We tabulate the maximum atomic spin moment and band gap for 12 crystals that contain fluorine. Every entry was calculated. The method is PBEsol, and the program is FLEUR. All structures had been relaxed with PBE before this step.

| crystal | structure | max. spin moment of an atom (μB) | band gap (eV) |
|---|---|---|---|
| Mn2ZnCoF8 | P2/m | 4.5 | 0.35 |
| Li4NiF7 | F-43m | 0.8 | 0.00 |
| CrF2 | P4_2/mnm | 3.3 | 0.00 |
| CoF3 | R-3c | 2.3 | 0.00 |
| CsMnF3 | cubic perovskite | 4.4 | 1.90 |
| MnZnCo2F8 | Pm | 4.5 | 0.40 |
| RbIn2MoF6 | Fm-3m | 1.9 | 0.00 |
| LiTl2FeF6 | P-3m1 | 4.0 | 1.47 |
| FeCoF4 | Cmmm | 3.6 | 0.00 |
| Li4CoF7 | F-43m | 3.1 | 0.00 |
| K2MgFeF6 | C2/m | 3.5 | 0.21 |
| FeSnF4 | Cmmm | 3.5 | 0.27 |

Crystals with a larger maximum atomic spin moment mostly have a larger band gap as well. This is a tendency, not a strict rule. An exception: Mn2ZnCoF8 has a maximum atomic spin moment of 4.5 μB, above the 4.0 μB of LiTl2FeF6. Its band gap, 0.35 eV, is smaller than the 1.47 eV of LiTl2FeF6.